The table lists the distance to the site's neighbours, change in volume per atom, substitution energy and gap between filled and empty levels of 8 lithium-doped crystals that contain oxygen. All values were calculated with PBE in Quantum ESPRESSO 7.5.

```
crystal     crystal structure                      defect  mean distance to neighbours (Å)  change in volume (%)  substitution energy (eV)  gap between filled and empty levels (eV)
NaBiO3                    R-3  Li-doped, cell of 30 atoms                            2.416                 -2.03                    -0.047                                     1.024
Zn3CdO4                   R3m  Li-doped, cell of 32 atoms                            2.023                 -1.08                     0.464                                     0.000
MgCdC2O6                  R-3  Li-doped, cell of 40 atoms                            2.181                  0.50                     3.278                                     0.000
Cu3AgO2                  R-3m  Li-doped, cell of 24 atoms                            1.825                 -2.86                    -2.395                                     0.753
Na2CaOF2               P4/mmm  Li-doped, cell of 24 atoms                            2.163                 -2.06                    -0.355                                     2.235
CdSiO3                    R32  Li-doped, cell of 40 atoms                            1.900                 -1.89                    -1.608                                     0.000
NaV2O4                   P2/m  Li-doped, cell of 28 atoms                            2.389                 -1.43                    -0.511                                     0.016
ZrTi2Pb3O9               P4mm  Li-doped, cell of 30 atoms                            2.049                 -1.09                     0.106                                     0.000
```

Li-doped NaBiO3 and Li-doped Na2CaOF2 match closely in change in volume per atom (-2.03 %, -2.06 %). Their gap between filled and empty levels values of 1.024 eV and 2.235 eV do not. Where the change in volume per atom is larger, the gap between filled and empty levels is mostly smaller. Li-doped NaBiO3 has a larger change in volume per atom than Li-doped Cu3AgO2, at -2.03 % against -2.86 %. Yet its gap between filled and empty levels is larger, at 1.024 eV against 0.753 eV. The mean gap between filled and empty levels is 1.092 eV for the 3 crystals that contain sodium. It is 0.151 eV for the remaining ones. The energies given are for neutral defects. Atoms are taken from or returned to the pure elements.